The table lists the volume per atom and density of 17 crystals that contain magnesium, calculated with PBE in VASP 6.6.1.

```
crystal             volume per atom (Å³)  density (g/cm³)
Mg3Zn2O5 (Immm)                     9.82             4.80
MgSc2C2 (P-6m2)                    13.91             3.30
MgZn4O (R3m)                       14.39             5.80
MgSi2N (P6/mmm)                    18.20             2.15
Mg3Be (Cu3Au type)                 18.84             1.80
Mg3Cd2S5 (I4/mmm)                  19.14             3.97
Mg3S2 (P6_3/mmc)                   20.88             2.18
Mg2CdSe3 (P-1)                     22.02             5.00
CaMg2F (P6_3/mmc)                  22.34             2.00
MgCd3Se4 (Im-3m)                   22.45             6.26
MgSn6N (R-3)                       24.78             6.29
LiMg2Sn2 (P-3m1)                   25.03             3.89
Mg5Te3 (Pmmm)                      25.19             4.16
Mg7Te (F-43m)                      30.19             2.05
Mg3Cd2Te3 (R-3m)                   32.87             4.30
Mg3Te (P6/mmm)                     33.07             2.52
MgCd2Te3 (I-4m2)                   35.63             4.91
```

No clear relation between the density and the volume per atom is apparent in these data. For reference, density equals mean atomic mass over volume per atom. The factor 1.6605 converts u/Å³ to g/cm³. Averaged over the 5 crystals that contain tellurium, the volume per atom is 31.39 Å³. Over the remaining crystals it is 19.32 Å³. With a density of 5.00 g/cm³ for Mg2CdSe3 and 4.91 g/cm³ for MgCd2Te3, the two are almost equal in density. Their volume per atom, at 22.02 Å³ and 35.63 Å³, is not. The volume per atom ranges from 9.82 Å³ for Mg3Zn2O5 to 35.63 Å³ for MgCd2Te3. Expect slightly high volumes and slightly low densities from PBE, compared with measurement.